**Lattice parameter a and band gap of crystals of space group P3_221, calculated values**

This brief covers 6 crystals of space group P3_221. Their lattice parameter a and band gap, as listed in the table, were calculated with PBE+D4 in VASP. The mean atomic mass is not a calculated result but follows directly from the chemical formula.

```
crystal	a (Å)	band gap (eV)	mean atomic mass (u)
HgTe	4.522	0.40	164.1
Se	4.051	0.43	79.0
HgSe	4.284	0.60	139.8
HgS	4.166	1.22	116.3
S	4.300	1.80	32.1
SiO2	4.921	5.83	20.0
```

Of all entries, the band gap is largest for SiO2, at 5.83 eV, and smallest for HgTe, at 0.40 eV. A larger band gap is, for the most part, accompanied by a lower mean atomic mass.

The tendency does not hold for HgSe compared with Se. Although the band gap of HgSe is larger, 0.60 eV as opposed to 0.43 eV, its mean atomic mass of 139.8 u is higher than the 79.0 u of Se. The band gap decreases monotonically along the series HgS 1.22 eV, HgSe 0.60 eV, HgTe 0.40 eV, in which only one element changes down its group.

With PBE+D4, calculated band gaps tend to fall below those obtained by measurement.